We calculated the maximum zone-centre phonon frequency without LO shift and minimum direct gap of 14 crystals of space group Fm-3m with PBEsol, using Quantum ESPRESSO 7.5, and collected the results in the table below.

| crystal | max. phonon at Γ, no LO shift (cm⁻¹) | minimum direct gap (eV) |
|---|---|---|
| ZrTiPb2O6 | 822 | 2.440 |
| HfTiPb2O6 | 830 | 2.473 |
| Li6Br3N | 641 | 2.329 |
| Ba2RuH6 | 1733 | 2.039 |
| Na2ScInF6 | 513 | 2.433 |
| Ca2MgSO6 | 853 | 2.912 |
| Rb2PtH6 | 2105 | 3.924 |
| Cs2TeBr6 | 197 | 2.178 |
| Ca6GeO8 | 518 | 2.796 |
| Sr2NbAlO6 | 842 | 3.062 |
| Cs2NaScCl6 | 296 | 3.979 |
| Sr2MgSO6 | 777 | 2.291 |
| Cs2LaAgCl6 | 289 | 3.571 |
| Rb2PtBr6 | 237 | 1.085 |

The extremes of the maximum zone-centre phonon frequency without LO shift were 2105 cm⁻¹ for Rb2PtH6 and 197 cm⁻¹ for Cs2TeBr6. The values gave no indication of a clear link between the minimum direct gap and the maximum zone-centre phonon frequency without LO shift. Averaged over the 3 crystals that contain caesium, the maximum zone-centre phonon frequency without LO shift was 261 cm⁻¹. The remaining crystals averaged 897 cm⁻¹.

These results did not indicate whether all listed crystals are accessible in practice, and some of them have been described only on paper.